The table below lists the maximum gap near the Fermi level, change in volume per atom and distance to the site's neighbours of 10 point defects in crystals that contain aluminium, all calculated with r2SCAN in VASP.

```
crystal,crystal structure,defect,max. gap near the Fermi level (eV),change in volume (%),mean distance to neighbours (Å)
AlSb,Pa-3,"Cd-doped, cell of 32 atoms",0.2,0.5,2.828
AlInS3,R3c,"Sn-doped, cell of 30 atoms",1.3,0.7,2.679
AlGa2As3,Cmc2_1,"S-doped, cell of 24 atoms",1.2,-0.1,2.471
Al5Sb2As2P,Cm,"S-doped, cell of 30 atoms",1.1,-2.6,2.469
Al2CdSe4,I-4,"Ga-doped, cell of 35 atoms",2.6,0.0,2.420
AlGa5As6,Pm,"Si-doped, cell of 24 atoms",0.8,0.6,2.417
Al2InN3,Cmc2_1,"Hg-doped, cell of 36 atoms",1.9,0.7,2.309
Ba2AlSbO6,Fm-3m,"Zn-doped, cell of 40 atoms",2.3,2.3,2.079
AlGa4P5,Imm2,20% C,1.4,-9.1,2.043
AlN,zinc blende,"Sc-doped, cell of 54 atoms",3.9,1.4,2.040
```

No crystal here exceeds Sc-doped AlN in maximum gap near the Fermi level, which reaches 3.9 eV, and none falls below Cd-doped AlSb, at 0.2 eV. On the whole, the distance to the site's neighbours and the maximum gap near the Fermi level move in opposite directions: where the distance to the site's neighbours is larger, the maximum gap near the Fermi level is usually smaller.

One exception is Sn-doped AlInS3. Its distance to the site's neighbours of 2.679 Å is larger than the 2.417 Å of Si-doped AlGa5As6, but its maximum gap near the Fermi level, at 1.3 eV, is larger than that of Si-doped AlGa5As6, at 0.8 eV. The 3 crystals that contain arsenic have a mean maximum gap near the Fermi level of 1.0 eV, while the rest average 1.9 eV. The crystals Ga-doped Al2CdSe4 and Si-doped AlGa5As6 have nearly the same distance to the site's neighbours, 2.420 Å and 2.417 Å, yet their maximum gap near the Fermi level differs clearly: 2.6 eV against 0.8 eV.